For 7 crystals that contain iridium, the Fermi velocity and degree of spin polarisation near the Fermi level were calculated with PBE using CP2K, and the results are collected in the table below. No calculation was needed for the mean atomic mass, which is obtained from the formula.

```
crystal,structure,mean Fermi velocity (×10⁵ m/s),degree of spin polarisation (%),mean atomic mass (u)
AuIr,WC type,3.5,12,194.6
IrRu,CsCl type,3.5,4,146.6
Ni2AuIr,Pmmm,2.2,5,126.6
FeNiIr2,P4/mmm,3.2,28,124.7
MnIr,P4/mmm,4.9,14,123.6
MnIrSb,half-Heusler,4.2,27,123.0
Mn2PdIr,P4/mmm,3.3,51,102.1
```

The highest degree of spin polarisation near the Fermi level here is that of Mn2PdIr, 51 %, and the lowest is found for IrRu, 4 %. There is a general tendency for the degree of spin polarisation near the Fermi level to fall as the mean atomic mass rises: a higher mean atomic mass mostly goes with a lower degree of spin polarisation near the Fermi level. Compare AuIr with IrRu: AuIr has the higher mean atomic mass (194.6 u against 146.6 u) but the higher degree of spin polarisation near the Fermi level (12 % against 4 %). With a mean atomic mass of 126.6 u, Ni2AuIr is very close to FeNiIr2 (124.7 u), but the degree of spin polarisation near the Fermi level differs markedly between the two (5 % against 28 %).